### Cadmium-doped crystals, calculated maximum atomic spin moment and maximum gap near the Fermi level

Below are maximum atomic spin moment and maximum gap near the Fermi level of 9 cadmium-doped crystals. All values were calculated with r2SCAN in VASP. The structures used here are PBE relaxations.

```json
[
  {"crystal": "MnS", "crystal structure": "R-3m", "defect": "Cd-doped, cell of 28 atoms", "max. spin moment of an atom (μB)": 4.348, "max. gap near the Fermi level (eV)": 1.660},
  {"crystal": "YAlO3", "crystal structure": "R-3c", "defect": "Cd-doped, cell of 40 atoms", "max. spin moment of an atom (μB)": 0.095, "max. gap near the Fermi level (eV)": 4.989},
  {"crystal": "AlCl3", "crystal structure": "–", "defect": "Cd-doped, sheet, cell of 32 atoms", "max. spin moment of an atom (μB)": 0.088, "max. gap near the Fermi level (eV)": 5.488},
  {"crystal": "AlN", "crystal structure": "zinc blende", "defect": "Cd-doped, cell of 54 atoms", "max. spin moment of an atom (μB)": 0.131, "max. gap near the Fermi level (eV)": 3.261},
  {"crystal": "Mn3O4", "crystal structure": "I4_1/amd", "defect": "Cd-doped, cell of 28 atoms", "max. spin moment of an atom (μB)": 4.435, "max. gap near the Fermi level (eV)": 0.656},
  {"crystal": "ScAl2InO6", "crystal structure": "R3", "defect": "Cd-doped, cell of 40 atoms", "max. spin moment of an atom (μB)": 0.094, "max. gap near the Fermi level (eV)": 3.528},
  {"crystal": "Na6BrCl5", "crystal structure": "Cmmm", "defect": "Cd-doped, cell of 24 atoms", "max. spin moment of an atom (μB)": 0.368, "max. gap near the Fermi level (eV)": 3.124},
  {"crystal": "ScGa2InO6", "crystal structure": "R3", "defect": "Cd-doped, cell of 40 atoms", "max. spin moment of an atom (μB)": 0.110, "max. gap near the Fermi level (eV)": 2.894},
  {"crystal": "LaYAlGaO6", "crystal structure": "R3", "defect": "Cd-doped, cell of 40 atoms", "max. spin moment of an atom (μB)": 0.085, "max. gap near the Fermi level (eV)": 4.356}
]
```

Crystals with a larger maximum atomic spin moment mostly have a smaller maximum gap near the Fermi level. The trend fails for Cd-doped YAlO3 against Cd-doped ScAl2InO6. Maximum atomic spin moment: 0.095 μB and 0.094 μB. Maximum gap near the Fermi level: 4.989 eV and 3.528 eV. So Cd-doped YAlO3 has the larger maximum atomic spin moment, yet its maximum gap near the Fermi level is larger.